So we have 15 point defects in crystals that contain gallium. For each, the table shows the change in volume per atom and distance to the site's neighbours, calculated with MACE-MPA-0. The code was MACE.

\begin{tabular}{lrrrr}
\hline
crystal & crystal structure & defect & change in volume (\%) & mean distance to neighbours (Å) \\
\hline
GaInSbN & R3m & Si-doped, cell of 28 atoms & -0.4 & 1.744 \\
Al3GaO6 & R3 & Ge-doped, cell of 40 atoms & 0.1 & 1.959 \\
GaAlN2 & R3m & 8.33\% Sn & 1.9 & 2.075 \\
GaIn2N3 & P6\_3mc & 16.7\% C & 2.0 & 2.133 \\
YSc4GaN6 & P2/m & 25\% Zr & 1.2 & 2.255 \\
Ga2CS & P3m1 & 12.5\% Cd, +2\% biaxial strain in the (0001) plane & 2.2 & 2.290 \\
Al2Ga2SnO8 & C2/m & 4.17\% P & 3.3 & 2.345 \\
GaAs & I-4m2 & 3.7\% Si, −2\% biaxial strain in the (001) plane & -0.4 & 2.421 \\
GaCuSe2 & I-42d & 25\% Mg & 3.3 & 2.587 \\
Al5GaSb2P4 & Cm & 10\% Mg & 0.9 & 2.637 \\
Ga2InAsP2 & Imm2 & Sn-doped, cell of 30 atoms & 1.5 & 2.672 \\
GaInAsP & Cm & 16.7\% Se & 0.1 & 2.710 \\
Ga5Sb2As3 & R3m & Te-doped, cell of 30 atoms & 1.7 & 2.760 \\
Ga3Sb2As & Pm & Sn-doped, cell of 24 atoms & 1.8 & 2.804 \\
Zr3Nb2Ga3 & P6\_3/mcm & Zn-doped, cell of 32 atoms & 0.0 & 2.900 \\
\hline
\end{tabular}

- For the distance to the site's neighbours, the two ends are Zn-doped Zr3Nb2Ga3 at 2.900 Å and Si-doped GaInSbN at 1.744 Å.
- What about the distance to the site's neighbours and the change in volume per atom? In this table I don't see a clear link between them.
- There are 4 crystals here that contain nitrogen. On average their distance to the site's neighbours is 2.052 Å, against 2.553 Å for the remaining ones.